This table holds calculated values, not measured ones: the elastic constant C11, mean nearest-neighbour distance, Young's modulus and elastic constant C13 of 9 crystals of space group P4/mmm that contain cobalt, obtained with MACE-MPA-0 in MACE.

\begin{tabular}{lrrrr}
\hline
crystal & C11 (GPa) & mean nearest-neighbour distance (Å) & Young's modulus (GPa) & C13 (GPa) \\
\hline
La2Ga8Co & 129 & 2.8440 & 110.3 & 37.31 \\
Sc2InCo & 145 & 2.8276 & 97.5 & 74.52 \\
InFeCo2 & 239 & 2.5392 & 188.6 & 121.19 \\
Fe3Co4Ni5 & 241 & 2.5030 & 215.8 & 149.40 \\
MnFe4Co3 & 243 & 2.4672 & 236.3 & 138.24 \\
Co7Pd6Pt & 326 & 2.6572 & 235.0 & 148.77 \\
Co7Cu & 337 & 2.4707 & 241.1 & 155.12 \\
Fe4Co3Rh & 365 & 2.4976 & 255.8 & 173.30 \\
Co2RuMo & 381 & 2.5985 & 335.4 & 178.24 \\
\hline
\end{tabular}

On the whole, the elastic constant C13 is higher where the elastic constant C11 is higher, though not in every case. Compare MnFe4Co3 with Fe3Co4Ni5. Although MnFe4Co3 has the higher elastic constant C11, 243 GPa against 241 GPa, its elastic constant C13 of 138.24 GPa is lower than that of Fe3Co4Ni5, 149.40 GPa.